For each of the 9 films with (10-10) faces below, the band gap and electron affinity were calculated with LDA, using PySCF. Structural relaxation was carried out separately, with PBEsol, before these values were calculated.

| crystal | crystal structure | film | band gap (eV) | electron affinity (eV) |
|---|---|---|---|---|
| GaN(10-10) | wurtzite | 8.3 Å | 1.639 | 4.41 |
| AlSb(10-10) | wurtzite | 11.3 Å | 1.008 | 4.04 |
| Sn3Se2S(10-10) | P-3m1 | 10.8 Å | 0.234 | 4.58 |
| HgS(10-10) | P3_221 | 8.3 Å | 1.215 | 4.82 |
| CdTe(10-10) | wurtzite | 15.9 Å | 1.110 | 4.00 |
| ZnSe(10-10) | wurtzite | 6.9 Å | 1.822 | 3.92 |
| CdS(10-10) | NiAs type | 9.9 Å | 0.605 | 5.27 |
| LiBr(10-10) | wurtzite | 14.3 Å | 4.631 | 2.84 |
| Ca2HN(10-10) | P-3m1 | 9.0 Å | 1.360 | 1.38 |

The band gap and the electron affinity tend to move in opposite directions across the table. GaN(10-10) and CdTe(10-10) run against this trend. The electron affinity of GaN(10-10) is larger (4.41 eV versus 4.00 eV), while its band gap is larger (1.639 eV versus 1.110 eV). The 3 crystals that contain sulfur have a mean band gap of 0.685 eV. For the remainder the mean is 1.928 eV. In terms of band gap, LiBr(10-10) comes top with 4.631 eV and Sn3Se2S(10-10) bottom with 0.234 eV.